Here I report calculated degree of spin polarisation near the Fermi level, density of states near the Fermi level and maximum atomic spin moment for 6 crystals of four elements. All values come from vdW-DF-cx calculations carried out in VASP 6.6.1. For the crystal structures, I relied on a prior relaxation performed with PBE.

| crystal | structure | degree of spin polarisation (%) | DOS within 0.2 eV of the Fermi level (states/eV per atom) | max. spin moment of an atom (μB) |
|---|---|---|---|---|
| VGaSnC | P3m1 | 11 | 0.6 | 0.2 |
| VGaGeC | P3m1 | 33 | 0.6 | 0.5 |
| VGaSiC | P3m1 | 34 | 0.6 | 0.4 |
| Fe5Co2Ni2Pd | P4/mmm | 75 | 1.2 | 2.9 |
| Ba2CoMoO6 | Fm-3m | 100 | 0.5 | 2.6 |
| Ba2FeMoO6 | Fm-3m | 100 | 0.2 | 3.7 |

Crystals with a higher degree of spin polarisation near the Fermi level tend to have a larger maximum atomic spin moment as well. Compare VGaSiC and VGaGeC. The degree of spin polarisation near the Fermi level of VGaSiC is higher (34 % against 33 %), but its maximum atomic spin moment is smaller (0.4 μB against 0.5 μB), contrary to the tendency.